## Point defects in crystals that contain phosphorus: distance to the site's neighbours and change in volume per atom

The table lists the distance to the site's neighbours and change in volume per atom of 8 point defects in crystals that contain phosphorus. All values were calculated with PET-OMat-S in UPET 0.3.1.

```
crystal     crystal structure                      defect  mean distance to neighbours (Å)  change in volume (%)
In3SbAsP                 Imm2  Te-doped, cell of 30 atoms                             2.93                  0.57
Ta4As3P                    C2                      25% Ge                             2.65                  0.77
Sc3Ir2RuP3               Amm2                    8.33% As                             2.65                  0.70
Al2AsP                   P3m1  Se-doped, cell of 48 atoms                             2.56                  0.43
MgGeP2                  I-42d                      10% Ag                             2.50                 -0.28
TaNb2P3                 P-6m2   V-doped, cell of 24 atoms                             2.49                 -1.31
AlB2P3                 Cmc2_1  Si-doped, cell of 72 atoms                             2.30                 -0.42
Li3PO4                 Pmn2_1  Si-doped, cell of 32 atoms                             1.64                  1.31
```

Knowing the change in volume per atom of a crystal in this table does not help predict its distance to the site's neighbours. Averaged over the 3 crystals that contain arsenic, the distance to the site's neighbours is 2.71 Å. Averaged over the rest, it is 2.32 Å.